For 9 films that contain oxygen I computed the ionisation energy and electron affinity using LDA as implemented in VASP 6.6.1. The values are collected below. Before these calculations I relaxed the structures with r2SCAN.

| crystal | crystal structure | film | ionisation energy (eV) | electron affinity (eV) |
|---|---|---|---|---|
| ZrO2(100) | Pca2_1 | 10.5 Å | 7.6 | 4.18 |
| ScInO3(0001) | R-3 | 19.1 Å | 6.5 | 3.62 |
| Li2TaNbO6(11-20) | R-3 | 10.3 Å | 7.3 | 4.17 |
| GeO2(001) | P4_12_12 | 9.0 Å | 8.2 | 6.11 |
| Hf2N2O(001) | C2/c | 4.8 Å | 2.9 | 2.53 |
| ThGeO4(001) | I4_1/a | 14.3 Å | 7.1 | 3.29 |
| ThSeO(100) | P4/nmm | 6.0 Å | 5.0 | 3.11 |
| SiO2(100) | I4_1/amd | 7.0 Å | 7.4 | 2.98 |
| CsReO4(001) | I4_1/amd | 7.3 Å | 7.6 | 3.32 |

In this set the electron affinity is smallest for Hf2N2O(001) (2.53 eV) and largest for GeO2(001) (6.11 eV). On the whole, the ionisation energy is higher where the electron affinity is larger. An exception I find is ScInO3(0001), whose electron affinity (3.62 eV) is larger than that of SiO2(100) (2.98 eV) while its ionisation energy (6.5 eV) is lower than that of SiO2(100) (7.4 eV).